Computed distance to the site's neighbours, maximum gap near the Fermi level and change in volume per atom of aluminium-doped crystals

I ran PBEsol calculations in the unnamed code for 7 aluminium-doped crystals, and the table gives their distance to the site's neighbours, maximum gap near the Fermi level and change in volume per atom.

| crystal | crystal structure | defect | mean distance to neighbours (Å) | max. gap near the Fermi level (eV) | change in volume (%) |
|---|---|---|---|---|---|
| Be3P2 | Ia-3 | Al-doped, cell of 40 atoms | 2.33 | 0.7 | 1.68 |
| ZnCdTe2 | Cm | Al-doped, cell of 32 atoms | 2.67 | 0.8 | 1.26 |
| ZnIn2Se4 | I-4 | Al-doped, +0.75% biaxial strain in the (001) plane, cell of 35 atoms | 2.42 | 0.9 | 0.90 |
| SiC | wurtzite | Al-doped, −0.75% biaxial strain in the (0001) plane, cell of 36 atoms | 1.97 | 2.0 | 0.57 |
| Mg2AsI | P3m1 | Al-doped, −0.75% biaxial strain in the (0001) plane, cell of 36 atoms | 2.42 | 0.8 | 0.25 |
| Mg2Cd2Te3Se | C2 | Al-doped, cell of 32 atoms | 2.65 | 1.3 | −0.01 |
| Si3GeO8 | Immm | Al-doped, cell of 48 atoms | 1.86 | 4.1 | −0.31 |

Of the crystals in the table, Al-doped Si3GeO8 has the largest maximum gap near the Fermi level, at 4.1 eV, and Al-doped Be3P2 has the smallest maximum gap near the Fermi level, at 0.7 eV. Crystals with a larger change in volume per atom mostly have a smaller maximum gap near the Fermi level. Against this trend, Al-doped ZnIn2Se4 has a maximum gap near the Fermi level of 0.9 eV, which is larger than the 0.8 eV of Al-doped Mg2AsI, although its change in volume per atom of 0.90 % is larger than the 0.25 % of Al-doped Mg2AsI.